## Data brief: density of states near the Fermi level and defect formation energy of molybdenum vacancies in crystals that contain molybdenum

The table lists density of states near the Fermi level and defect formation energy for 17 molybdenum vacancies in crystals that contain molybdenum. All values were calculated with r2SCAN in GPAW.

| crystal | crystal structure | defect | DOS within 0.4 eV of the Fermi level (states/eV per atom) | defect formation energy (eV) |
|---|---|---|---|---|
| WMoSi2Ge2 | P4mm | Mo vacancy, cell of 23 atoms | 0.19 | 3.5 |
| MoAs | P6_3/mmc | Mo vacancy (site 2 of 2), cell of 31 atoms | 0.46 | 0.2 |
| TiMo6 | C2/m | Mo vacancy (next to 8 Mo), cell of 27 atoms | 0.73 | 3.4 |
| GaMo2C | P6_3/mmc | Mo vacancy, cell of 31 atoms | 0.51 | 1.1 |
| NbAl10Mo | R-3 | Mo vacancy, cell of 47 atoms | 0.25 | 3.2 |
| MoSiC2 | P-4m2 | Mo vacancy, cell of 31 atoms | 0.52 | 1.6 |
| Hf2Mo2C3 | R3m | Mo vacancy (6-fold site), cell of 27 atoms | 0.45 | 4.8 |
| W2MoN3 | R32 | Mo vacancy, cell of 23 atoms | 0.41 | -1.9 |
| Al5Mo | P6_322 | Mo vacancy, cell of 47 atoms | 0.22 | 1.7 |
| TaMo | R-3m | Mo vacancy (next to 6 Mo and 2 Ta), cell of 31 atoms | 0.83 | 4.1 |
| TiNbMoSi6 | P2 | Mo vacancy, cell of 35 atoms | 0.30 | 3.8 |
| TiMoC2 | R-3m | Mo vacancy, cell of 27 atoms | 0.32 | 4.1 |
| TiTaAl12Mo2 | I4/mmm | Mo vacancy, cell of 31 atoms | 0.26 | 1.7 |
| ReMo3 | P4/mmm | Mo vacancy (next to 8 Mo), cell of 31 atoms | 0.77 | 2.3 |
| W2Mo2Si5Ge3 | Pm | Mo vacancy (next to 5 Ge and 5 Si), cell of 23 atoms | 0.14 | 3.2 |
| NbMoC2 | Pmm2 | Mo vacancy, cell of 31 atoms | 0.47 | 4.8 |
| WMoSi4 | Cmmm | Mo vacancy, cell of 35 atoms | 0.12 | 3.9 |

Knowing the defect formation energy of a crystal here says little about its density of states near the Fermi level.